# Calculated band gap, surface energy and electron affinity of films that contain sulfur

This table gives the band gap, surface energy and electron affinity for 9 films that contain sulfur. The values come from calculations with r2SCAN, done in the unnamed code.

| crystal | crystal structure | film | band gap (eV) | surface energy (J/m²) | electron affinity (eV) |
|---|---|---|---|---|---|
| LaHS(100) | P4/nmm | 4.1 Å | 2.9 | 0.824 | 2.7 |
| Mg2CdSeS2(010) | Cmc2_1 | 7.1 Å | 3.0 | 0.511 | 3.4 |
| MgCd5SeS5(10-10) | P31m | 6.2 Å | 2.6 | 0.456 | 3.7 |
| In2CS(11-20) | R3m | 7.7 Å | 0.8 | 0.883 | 4.3 |
| CaSO4(100) | Cmcm | 10.5 Å | 6.4 | 0.348 | 1.3 |
| Mg2ZnCd2S5(100) | Imm2 | 4.0 Å | 3.0 | 0.475 | 3.3 |
| ZnHgS2(10-10) | P6_3mc | 3.4 Å | 1.7 | 0.249 | 4.0 |
| ZnCd2Se2S(100) | I-4m2 | 8.4 Å | 1.9 | 0.398 | 4.0 |
| KYS2(11-20) | R-3m | 10.1 Å | 2.4 | 0.794 | 2.2 |

- In most cases, a larger electron affinity goes with a smaller band gap.
- Mg2CdSeS2(010) and KYS2(11-20) go against this tendency. The electron affinity of Mg2CdSeS2(010) is larger, 3.4 eV against 2.2 eV. Yet its band gap is larger, 3.0 eV against 2.4 eV.
- Of all crystals in the table, In2CS(11-20) has the largest electron affinity, at 4.3 eV. The smallest electron affinity belongs to CaSO4(100), at 1.3 eV.